# Lithium-doped crystals: substitution energy, maximum gap near the Fermi level and change in volume per atom

This table holds calculated substitution energy, maximum gap near the Fermi level and change in volume per atom for 9 lithium-doped crystals. The method was HSE06, and the unnamed program.

| crystal | crystal structure | defect | substitution energy (eV) | max. gap near the Fermi level (eV) | change in volume (%) |
|---|---|---|---|---|---|
| SrTiO3 | I4/mcm | Li-doped, cell of 40 atoms | 12.4 | 2.665 | 1.1 |
| PbTiO3 | P4mm | Li-doped, cell of 30 atoms | 8.8 | 1.887 | 1.9 |
| GeO2 | P3_121 | Li-doped, cell of 27 atoms | 7.1 | 1.840 | 4.1 |
| InGaZnO4 | R3m | Li-doped, cell of 49 atoms | 5.0 | 2.277 | 0.0 |
| In2O3 | R-3c | Li-doped, cell of 30 atoms | 4.6 | 1.001 | 0.3 |
| B | R-3m | Li-doped, cell of 48 atoms | 4.2 | 0.798 | 0.4 |
| BiFeO3 | R3c | Li-doped, cell of 40 atoms | 1.5 | 1.815 | -2.1 |
| Zn3N2 | Ia-3 | Li-doped, cell of 40 atoms | 0.3 | 0.952 | -0.6 |
| Cu2ZnSnSe4 | I-42m | Li-doped, cell of 40 atoms | -1.6 | 0.791 | 0.5 |

The substitution energy ranges from -1.6 eV for Li-doped Cu2ZnSnSe4 to 12.4 eV for Li-doped SrTiO3. As a tendency, the crystals whose maximum gap near the Fermi level is larger also show a higher substitution energy. Against the tendency, Li-doped InGaZnO4 shows a larger maximum gap near the Fermi level than Li-doped PbTiO3 (2.277 eV against 1.887 eV) together with a lower substitution energy (5.0 eV against 8.8 eV). For the 6 entries that contain oxygen, the mean substitution energy comes to 6.6 eV. The rest of the table averages 1.0 eV. Although Li-doped B and Li-doped Cu2ZnSnSe4 are close in maximum gap near the Fermi level, at 0.798 eV and 0.791 eV, their substitution energy is 4.2 eV and -1.6 eV respectively. The defects considered carry no charge, and the pure elements serve as the reference for added or removed atoms.